Crystals of three elements compared by volume per atom and maximum atomic spin moment

The following table gives calculated volume per atom and maximum atomic spin moment for 13 crystals of three elements. The calculations used PBE and were carried out in VASP. The mean atomic mass is listed for reference only. It is taken from the formula and was not calculated.

| crystal | mean atomic mass (u) | volume per atom (Å³) | max. spin moment of an atom (μB) |
|---|---|---|---|
| Co2Ni7Cu19 (P4mm) | 62.00 | 11.5 | 1.7 |
| Y2Fe12P7 (P-3) | 50.70 | 12.1 | 0.9 |
| Ta6Mn16Si7 (R-3m) | 74.53 | 12.6 | 1.8 |
| MgFeCo2 (P4/mmm) | 49.50 | 12.6 | 2.6 |
| Fe4Cu13Si4 (F-43m) | 55.32 | 13.2 | 1.6 |
| Zn5Co3Ru2 (P-6m2) | 70.58 | 13.2 | 1.1 |
| Ga3Ni5Ge2 (Cmcm) | 64.79 | 13.2 | 0.0 |
| Nb2Fe3Si (P-3m1) | 63.57 | 13.3 | 1.6 |
| Zr6Ga16Fe7 (I4/mmm) | 70.82 | 15.7 | 1.8 |
| Cr2BiP (P-6m2) | 85.99 | 18.3 | 2.9 |
| LaCrGa (P2_1/c) | 86.88 | 23.1 | 3.4 |
| BaIn9Ni2 (P6/mmm) | 107.34 | 24.9 | 0.0 |
| KNi2Pb9 (P6/mmm) | 168.44 | 30.7 | 0.0 |

No clear trend links maximum atomic spin moment to volume per atom in this set of crystals. The 4 crystals that contain nickel have a mean maximum atomic spin moment of 0.4 μB. The others average 2.0 μB.